The entries of the following table give the phonon-limited hole mobility at 300 K and heat capacity at 300 K of 8 crystals that contain zinc, as computed with PBEsol in Quantum ESPRESSO 7.5. For the mobility, the bands were fitted to HSE06 in VASP, and the electron–phonon couplings come from a GGA in Quantum ESPRESSO.

```
crystal    structure  hole mobility at 300 K (cm²/(V s))  isobaric heat capacity at 300 K (J/(K·mol of atoms))
CdZnS2         P-4m2                                  45                                                  22.9
CdZnS2           R3m                                  36                                                  22.9
MgZnSe2         P3m1                                  34                                                  23.4
ZnCdSeS         P3m1                                  49                                                  23.4
ZnCdSeS          R3m                                  56                                                  23.6
ZnSe        wurtzite                                  71                                                  23.8
MgZnTe2        P-4m2                                  65                                                  23.8
ZnTe     zinc blende                                 169                                                  24.1
```

The heat capacity at 300 K and the phonon-limited hole mobility at 300 K broadly rise together. Where the heat capacity at 300 K is higher, the phonon-limited hole mobility at 300 K is usually higher too. A counterexample is provided by MgZnSe2, whose heat capacity at 300 K of 23.4 J/(K·mol of atoms) is higher than the 22.9 J/(K·mol of atoms) of CdZnS2 (P-4m2), while its phonon-limited hole mobility at 300 K of 34 cm²/(V s) is lower than that of CdZnS2 (P-4m2), which is 45 cm²/(V s). Averaged over the 4 crystals that contain sulfur, the heat capacity at 300 K is 23.2 J/(K·mol of atoms), compared with 23.8 J/(K·mol of atoms) for the others.